Calculated mean nearest-neighbour distance, effective electron mass and minimum direct gap for crystals of space group P3m1 that contain sulfur

The following table gives mean nearest-neighbour distance, effective electron mass and minimum direct gap for 18 crystals of space group P3m1 that contain sulfur, as calculated by the unnamed code at the r2SCAN+rVV10 level.

```
crystal      mean nearest-neighbour distance (Å)  electron mass (mₑ)  minimum direct gap (eV)
ScInCS                                      2.21               1.269                    1.260
ScAgS2                                      2.50               0.884                    2.250
Mo2TeSeS2                                   2.49               0.674                    1.212
W2MoS6                                      2.41               0.655                    1.595
Al8Te2Se3S3                                 2.45               0.651                    1.835
Zr2SeS3                                     2.59               0.650                    1.368
WMo3SeS7                                    2.42               0.640                    1.190
Hf2SeS3                                     2.56               0.598                    1.708
Al4Se3S                                     2.41               0.492                    2.719
GeSeS                                       2.47               0.386                    1.013
GeBi3SbS7                                   2.73               0.252                    0.823
GeBiSb3S7                                   2.70               0.239                    0.649
HgPbS2                                      2.62               0.215                    1.132
Zn2Cd2SeS3                                  2.41               0.158                    1.307
GaIn3Se3S                                   2.57               0.133                    0.903
In4Se3S                                     2.61               0.130                    0.918
In8Te2Se3S3                                 2.65               0.120                    0.725
In8TeSe6S                                   2.65               0.120                    0.682
```

Crystals with a larger mean nearest-neighbour distance tend to have a smaller minimum direct gap. ScAgS2 and ScInCS do not follow this tendency. The mean nearest-neighbour distance of ScAgS2 is larger (2.50 Å vs. 2.21 Å), yet its minimum direct gap is larger than that of ScInCS (2.250 eV vs. 1.260 eV).